Calculations with the unnamed plane-wave code at the r2SCAN level yielded the Drude plasma energy, density and density of states near the Fermi level reported below for 14 crystals that contain hafnium.

```
crystal    structure  Drude plasma energy (eV)  density (g/cm³)  DOS within 0.2 eV of the Fermi level (states/eV per atom)
HfTiSi2       P4/mmm                      2.20            6.548                                                        0.2
HfTi2N          Cmmm                      3.59            8.072                                                        0.4
HfSi2           Fddd                      5.93            8.134                                                        0.3
Zr2HfC2N        P3m1                      5.21            8.771                                                        0.2
HfTiN         Pmn2_1                      3.72            9.620                                                        0.4
Hf2Al3Ir        R-3m                      4.11           10.509                                                        0.5
Hf2AlN          R-3m                      4.45           10.523                                                        0.3
ZrHf2C3        P-3m1                      3.54           10.566                                                        0.1
HfTaV2Ge2       P4mm                      3.42           10.671                                                        0.4
HfB2          P6/mmm                      4.86           11.208                                                        0.1
Hf2GaC          R-3m                      4.60           11.296                                                        0.3
HfB             Cmcm                      5.10           12.178                                                        0.4
HfWSi           Ima2                      2.80           13.325                                                        0.5
Hf4O           Pm-3m                      4.58           13.357                                                        0.6
```

The Drude plasma energy is highest for HfSi2 (5.93 eV) and lowest for HfTiSi2 (2.20 eV). Within this table, the Drude plasma energy and the density of states near the Fermi level show no clear relation to each other.